For 14 crystals that contain iron, the maximum atomic spin moments were calculated with LDA, using GPAW, and are collected in the following table. Structural relaxation had been carried out beforehand with PBE. The mean atomic mass is not a result of the calculations but follows directly from the formula.

| crystal | mean atomic mass (u) | max. spin moment of an atom (μB) |
|---|---|---|
| GaFe3O6 (R3) | 33 | 3.6 |
| LaFeO3 (P3m1) | 49 | 3.8 |
| Ti2GaFeCo2 (Cmcm) | 57 | 1.5 |
| MnFeCo2 (Immm) | 57 | 2.4 |
| FeNi (P4/mmm) | 57 | 2.5 |
| FeNi3 (Cu3Au type) | 58 | 2.8 |
| Cs2TlFeF6 (Fm-3m) | 64 | 4.1 |
| FeGe (P2_13) | 64 | 1.1 |
| Fe4Te3S (I4mm) | 80 | 1.6 |
| Fe8Te6SeS (Amm2) | 83 | 1.8 |
| Mn2FeTe3 (R32) | 91 | 3.4 |
| FePd3 (Cu3Au type) | 94 | 3.2 |
| TlFe3Te3 (P6_3/m) | 108 | 2.0 |
| FePt3 (Cu3Au type) | 160 | 3.1 |

In this table, the mean atomic mass does not follow the maximum atomic spin moment in any clear way.